The outward shift of the neighbours, maximum shift of a host atom and defect formation energy of point defects in crystals that contain oxygen

The table below lists the outward shift of the neighbours, maximum shift of a host atom and defect formation energy of 10 point defects in crystals that contain oxygen, all calculated with SevenNet-0 in SevenNet.

```
crystal   crystal structure                                             defect  mean outward shift of neighbours (Å)  max. shift of a host atom (Å)  defect formation energy (eV)
NaScO2                 R-3m                        O vacancy, cell of 27 atoms                                 0.107                           0.11                         7.261
Ga2CdO4              spinel                Cd-on-Ga antisite, cell of 28 atoms                                 0.221                           0.30                         3.134
KLiTa2O6                 C2         Ta vacancy (site 1 of 2), cell of 29 atoms                                -0.012                           1.26                        15.392
GeSn3O8                P2/m  Ge-on-Sn antisite (site 1 of 2), cell of 24 atoms                                -0.111                           0.13                         0.414
HfTi3O8                  Cm          O vacancy (site 1 of 8), cell of 35 atoms                                 0.238                           0.37                         4.349
In2O3                  R-3c                       In vacancy, cell of 29 atoms                                 0.193                           0.20                         3.850
LiSiNO               Pca2_1                Li-on-Si antisite, cell of 32 atoms                                 0.211                           0.32                         7.881
Mg2CdO3               I-4m2         O vacancy (next to 4 Mg), cell of 29 atoms                                 0.327                           0.33                         5.769
LaYNb2O8                 C2         Nb vacancy (site 2 of 2), cell of 23 atoms                                -0.519                           1.97                        12.407
TaSbO5                 C2/m                Ta-on-Sb antisite, cell of 28 atoms                                -0.001                           0.10                        -5.679
```

A larger maximum shift of a host atom mostly goes together with a higher defect formation energy in this table, although some crystals depart from this. Exceptions exist, and the Cd-on-Ga antisite in Ga2CdO4 and the O vacancy in NaScO2 provide one. Although the Cd-on-Ga antisite in Ga2CdO4 has the larger maximum shift of a host atom of the two, 0.30 Å against 0.11 Å, its defect formation energy of 3.134 eV is lower than that of the O vacancy in NaScO2, 7.261 eV. Here the defects carry no charge, and atoms added or removed are exchanged with the pure elements.